**Table: change in volume per atom, distance to the site's neighbours and maximum gap near the Fermi level of point defects in crystals that contain magnesium**

We calculated change in volume per atom, distance to the site's neighbours and maximum gap near the Fermi level for 16 point defects in crystals that contain magnesium. The method was PBEsol and the program was Quantum ESPRESSO. The results are collected in the table below.

| crystal | crystal structure | defect | change in volume (%) | mean distance to neighbours (Å) | max. gap near the Fermi level (eV) |
|---|---|---|---|---|---|
| MgPbSeS | R3m | 25% Cl | -0.924 | 2.9293 | 0.2 |
| MgZnSe2 | P3m1 | 5.56% Sb | 1.326 | 2.6939 | 0.7 |
| MgCd2HgTe4 | Cm | 25% Cu | -4.458 | 2.5722 | 0.5 |
| Mg3ZnCd2Se6 | Cm | 8.33% P | -0.714 | 2.4890 | 1.3 |
| MgGeAs2 | I-42d | Ga-doped, cell of 32 atoms | 0.059 | 2.4445 | 0.7 |
| MgZnSi2O6 | R3 | Sb-doped, cell of 40 atoms | 6.802 | 2.3180 | 2.7 |
| Mg2SiO4 | P-3m1 | 25% Na | 4.467 | 2.2792 | 4.7 |
| Mg2TiGeO6 | R3 | Sb-doped, cell of 40 atoms | 3.505 | 2.2473 | 1.6 |
| Rb2MgF4 | I4/mmm | Au-doped, cell of 35 atoms | 4.743 | 2.2438 | 2.8 |
| Mg4ZnO5 | C2/m | 25% Li | -1.820 | 2.1513 | 3.9 |
| MgCd3O4 | P-43m | 16.7% Y | 1.769 | 2.1487 | 0.5 |
| MgGeO3 | Cm | 25% Cu | -0.698 | 2.1310 | 0.2 |
| MgZnCdO3 | P3m1 | N-doped, cell of 36 atoms | 0.071 | 2.1078 | 0.2 |
| MgO2 | R-3m | Li-doped, cell of 24 atoms | -0.755 | 2.1047 | 2.6 |
| MgAlInO4 | R3m | Sn-doped, cell of 28 atoms | 4.827 | 2.0638 | 1.9 |
| MgZn7O8 | P3m1 | Al-doped, cell of 48 atoms | -0.007 | 1.8071 | 0.6 |

The change in volume per atom and the distance to the site's neighbours show no clear relation in this table. MgPbSeS with 25% Cl has the largest distance to the site's neighbours in the table, 2.9293 Å. At the other end, Al-doped MgZn7O8 has the smallest distance to the site's neighbours, 1.8071 Å.